A table of volume per atom, density and band gap for crystals that contain hafnium

For 8 crystals that contain hafnium, the volume per atom, density and band gap were calculated with vdW-DF. The calculations were done in SIESTA. The table shows the results. The mean atomic mass follows from the formula alone. No calculation was needed for it.

| crystal | structure | volume per atom (Å³) | mean atomic mass (u) | density (g/cm³) | band gap (eV) |
|---|---|---|---|---|---|
| HfSnO4 | Cmmm | 13.16 | 60 | 7.594 | 1.79 |
| Hf2CN4 | P-3m1 | 12.81 | 61 | 7.872 | 2.45 |
| HfTiN2 | P4/mmm | 11.15 | 64 | 9.471 | 0.00 |
| HfSi2 | Cmcm | 17.15 | 78 | 7.573 | 0.00 |
| Hf2N2O | Cmc2_1 | 20.64 | 80 | 6.453 | 3.30 |
| HfS2 | Pca2_1 | 20.62 | 81 | 6.512 | 1.30 |
| Hf4C3O | Cmmm | 12.79 | 96 | 12.433 | 0.00 |
| HfTaC2 | P2/m | 12.14 | 96 | 13.109 | 0.00 |

The volume per atom ranges from 11.15 Å³ for HfTiN2 to 20.64 Å³ for Hf2N2O. The density and the volume per atom seem to move in opposite directions. There may be exceptions to this. One exception can be seen when Hf4C3O is compared with HfTiN2. Hf4C3O has the higher density, 12.433 g/cm³ against 9.471 g/cm³. But its volume per atom is larger, 12.79 Å³ against 11.15 Å³. Hf4C3O has the larger volume per atom, but it is still denser than HfTiN2. The reason is that its atoms are heavier on average. The mean atomic mass is 96 u for Hf4C3O and 64 u for HfTiN2. Density is mean atomic mass divided by volume per atom, so the heavier atoms decide it.